# Band gaps of crystals that contain aluminium, calculated values

For 7 crystals that contain aluminium, the band gaps given below were calculated at the PBE0 level using PySCF. All calculations start from geometries previously relaxed with PBE+D3(BJ). The mean atomic mass requires no calculation beyond the formula and is given for reference.

| crystal | structure | mean atomic mass (u) | band gap (eV) |
|---|---|---|---|
| Al2Se2BrCl | Pmm2 | 54.5 | 2.7 |
| AlB3N4 | P-6m2 | 14.4 | 4.4 |
| LiAlCl4 | P-4m2 | 29.3 | 3.7 |
| LiAlBr4 | P-4m2 | 58.9 | 2.3 |
| LiAlI4 | P-4m2 | 90.3 | 1.4 |
| AlBAs2 | P-6m2 | 46.9 | 0.0 |
| AlCl3 | C2/m | 33.3 | 7.3 |

In terms of band gap, AlCl3 (7.3 eV) and AlBAs2 (0.0 eV) mark the two ends of the range. In general, the band gap is smaller where the mean atomic mass is higher, although the trend is not strict. The tendency does not hold for LiAlBr4 compared with AlBAs2. Although the mean atomic mass of LiAlBr4 is higher, 58.9 u as opposed to 46.9 u, its band gap of 2.3 eV is larger than the 0.0 eV of AlBAs2.